The table lists bulk modulus, formation energy, elastic constant C13 and volume per atom for 12 crystals of space group P4/mmm that contain gold, all calculated with PBE in VASP.

| crystal | bulk modulus (GPa) | formation energy (eV/atom) | C13 (GPa) | volume per atom (Å³) |
|---|---|---|---|---|
| NiAu | 160.21 | 0.0917 | 158.74 | 14.4 |
| AuPt | 188.74 | 0.0798 | 168.46 | 16.7 |
| NiAu2Pd | 155.56 | 0.0048 | 154.96 | 15.5 |
| CuAu | 140.95 | −0.0583 | 127.28 | 15.0 |
| AgAu | 115.18 | −0.0595 | 101.50 | 17.8 |
| In3Au | 37.66 | −0.0729 | 31.52 | 24.7 |
| CsNaAu2 | 16.98 | −0.2510 | 9.00 | 30.9 |
| KNaAu2 | 20.05 | −0.2561 | 14.17 | 26.9 |
| CsKAu2 | 12.68 | −0.3023 | 9.83 | 36.6 |
| CsRbAu2 | 11.19 | −0.3028 | 6.73 | 39.3 |
| LaAu3 | 78.55 | −0.5144 | 69.45 | 22.9 |
| La2ZnAu | 54.35 | −0.5577 | 41.85 | 26.9 |

- AuPt shows the highest bulk modulus here (188.74 GPa), CsRbAu2 the lowest (11.19 GPa).
- In most cases, the elastic constant C13 is higher where the bulk modulus is higher.
- CsNaAu2 runs against this: its bulk modulus is higher than that of CsKAu2 (16.98 GPa against 12.68 GPa), yet its elastic constant C13, 9.00 GPa, is lower than the 9.83 GPa of CsKAu2.
- Step by step down the group, the bulk modulus goes down: CsNaAu2 16.98 GPa, CsKAu2 12.68 GPa, CsRbAu2 11.19 GPa.